The following table gives calculated values for 10 nitrogen vacancies in crystals that contain nitrogen. The defect formation energy and maximum shift of a host atom were computed with SevenNet-l3i5, and all runs were performed with SevenNet.

| crystal | crystal structure | defect | defect formation energy (eV) | max. shift of a host atom (Å) |
|---|---|---|---|---|
| AlIn2N3 | P3m1 | N vacancy (site 2 of 6), cell of 35 atoms | 1.2 | 0.2 |
| W2Mo3N5 | P-6m2 | N vacancy (next to 6 Mo), cell of 39 atoms | 1.5 | 0.2 |
| HfTi2N3 | I4/mmm | N vacancy (next to 1 Hf and 5 Ti), cell of 29 atoms | 2.9 | 0.0 |
| Hf4Nb2C3N3 | Pm | N vacancy (site 1 of 3), cell of 23 atoms | 2.9 | 0.0 |
| ZrHfN2 | P-3m1 | N vacancy (next to 6 Hf), cell of 31 atoms | 3.1 | 0.1 |
| HfNbCN | P4/mmm | N vacancy, +1.5% biaxial strain in the (001) plane, cell of 31 atoms | 3.4 | 0.0 |
| Hf4C3N | Pm-3m | N vacancy, cell of 31 atoms | 4.0 | 0.0 |
| Al2InN3 | Cmc2_1 | N vacancy (3-fold site), cell of 47 atoms | 4.7 | 0.5 |
| GaAlN2 | Cm | N vacancy (site 4 of 6), cell of 23 atoms | 5.3 | 0.3 |
| BN | wurtzite | N vacancy, cell of 47 atoms | 5.9 | 0.1 |

Among all entries, the defect formation energy is highest for the N vacancy in BN, with 5.9 eV, and lowest for the N vacancy in AlIn2N3, with 1.2 eV. The data do not show any evident connection between the defect formation energy and the maximum shift of a host atom. The defect energies are stated for neutral defects, with atoms exchanged with the pure elements.